**Table of maximum atomic spin moments for crystals that contain tellurium**

In this round I calculated maximum atomic spin moments for 8 crystals that contain tellurium using FLEUR MaX-R8.1 with WC, and I list the values here. For the structures I used geometries previously relaxed with PBEsol. Mean atomic masses follow from the formulas alone. They are not output of the calculations.

```
crystal             max. spin moment of an atom (μB)  mean atomic mass (u)
EuTe (rock salt)                                6.79                   140
MnTe (wurtzite)                                 4.33                    91
MnCdTe2 (Cm)                                    4.13                   106
MnHgTe2 (Cm)                                    4.10                   128
MnZnTe2 (Cm)                                    4.06                    94
Cr2Te3 (R-3)                                    2.67                    97
Pr2TeO2 (P-3m1)                                 1.92                    88
Cr3Ag2TeSe4S2 (P3)                              0.68                    73
```

On the whole, a higher mean atomic mass is mostly found in the crystals whose maximum atomic spin moment is larger. The trend fails for MnTe and MnHgTe2. MnTe leads in maximum atomic spin moment, 4.33 μB to 4.10 μB, and yet its mean atomic mass of 91 u is lower than the 128 u of MnHgTe2. Although MnHgTe2 (4.10 μB) and MnZnTe2 (4.06 μB) are nearly equal in maximum atomic spin moment, they differ clearly in mean atomic mass, with 128 u and 94 u respectively.